### A table of density of states near the Fermi level, mean nearest-neighbour distance, density and Fermi velocity for crystals that contain cobalt

The density of states near the Fermi level, mean nearest-neighbour distance, density and Fermi velocity given below for 17 crystals that contain cobalt come from calculations with optB88-vdW in VASP.

| crystal | structure | DOS within 0.2 eV of the Fermi level (states/eV per atom) | mean nearest-neighbour distance (Å) | density (g/cm³) | mean Fermi velocity (×10⁵ m/s) |
|---|---|---|---|---|---|
| TaCo2Ir | P4/mmm | 0.8 | 2.64 | 15.516 | 3.1 |
| TaCo2Rh | P4/mmm | 0.9 | 2.63 | 12.899 | 3.1 |
| TaCo2Ru | P4/mmm | 1.1 | 2.63 | 12.822 | 3.2 |
| CoPtO2 | R-3m | 0.2 | 1.94 | 11.306 | 5.2 |
| CoMo | Pmma | 1.0 | 2.59 | 9.976 | 3.8 |
| MnFeCoSn | F-43m | 0.8 | 2.58 | 9.088 | 1.6 |
| MnInFeCo | F-43m | 1.4 | 2.60 | 8.771 | 1.7 |
| MnFeCoGe | F-43m | 0.6 | 2.47 | 8.721 | 1.6 |
| MnGaFeCo | F-43m | 1.0 | 2.46 | 8.653 | 1.1 |
| FeCo | R-3m | 1.2 | 2.50 | 8.484 | 2.8 |
| Fe2CoNi | P4/mmm | 1.1 | 2.49 | 8.483 | 3.1 |
| FeCo | Cmmm | 0.9 | 2.44 | 8.442 | 3.5 |
| FeCo | CsCl type | 0.8 | 2.45 | 8.400 | 3.5 |
| AlGaCo2 | Heusler | 0.6 | 2.47 | 7.638 | 2.7 |
| AlFeCo2 | Heusler | 0.3 | 2.46 | 7.268 | 5.9 |
| CoNiO2 | R-3m | 0.4 | 1.84 | 6.423 | 2.4 |
| CoSi2 | fluorite | 0.4 | 2.33 | 4.934 | 7.4 |

The density and the mean nearest-neighbour distance broadly rise together: a higher density usually comes with a larger mean nearest-neighbour distance. A counterexample is CoPtO2, whose density (11.306 g/cm³) is higher than that of Fe2CoNi (8.483 g/cm³) but whose mean nearest-neighbour distance (1.94 Å) is smaller than the value for Fe2CoNi (2.49 Å). For the 3 crystals that contain tantalum, the mean density comes to 13.746 g/cm³, and for the rest it comes to 8.328 g/cm³.